We ran PBE+U in VASP on 6 crystals of space group R3c. What came out is the lattice parameter a, band gap on the k-point mesh and maximum atomic spin moment you see in the table. Zero stands for any gap under 0.1 eV.

| crystal | a (Å) | gap on the k-point mesh (eV) | max. spin moment of an atom (μB) |
|---|---|---|---|
| NiPbO3 | 5.440 | 0.4 | 1.8 |
| VRhO3 | 5.158 | 1.0 | 1.9 |
| TiVO3 | 5.154 | 0.8 | 2.5 |
| Na2V3MnO8 | 6.039 | 1.8 | 4.6 |
| CdCo2B2O7 | 4.962 | 0.3 | 3.0 |
| CaCo2B2O7 | 4.982 | 0.3 | 3.0 |

For the maximum atomic spin moment, the two ends are Na2V3MnO8 at 4.6 μB and NiPbO3 at 1.8 μB. What about the maximum atomic spin moment and the lattice parameter a? In this table I don't see a clear link between them.